Computed minimum direct gap, energy above the bulk and mean nearest-neighbour distance for sheets that contain tellurium

The values in the table are the minimum direct gap, energy above the bulk and mean nearest-neighbour distance of 6 sheets that contain tellurium, each calculated with optB86b-vdW in VASP.

| crystal | form | minimum direct gap (eV) | energy above the bulk (J/m²) | mean nearest-neighbour distance (Å) |
|---|---|---|---|---|
| WTeS | 2 layers | 0.501 | 0.6 | 2.53 |
| GeSb2Te2Se2 | single layer | 0.369 | 0.4 | 2.87 |
| WTe2 | 3 layers | 1.053 | 0.4 | 2.73 |
| Sc2Te2Se | single layer | 0.945 | 0.4 | 2.83 |
| GeBi2Te4 | single layer | 1.170 | 0.4 | 3.04 |
| InBiTeSe2 | single layer | 0.420 | 0.4 | 2.89 |

The mean nearest-neighbour distance ranged from 2.53 Å for WTeS to 3.04 Å for GeBi2Te4. Where the mean nearest-neighbour distance was larger, the energy above the bulk was usually lower.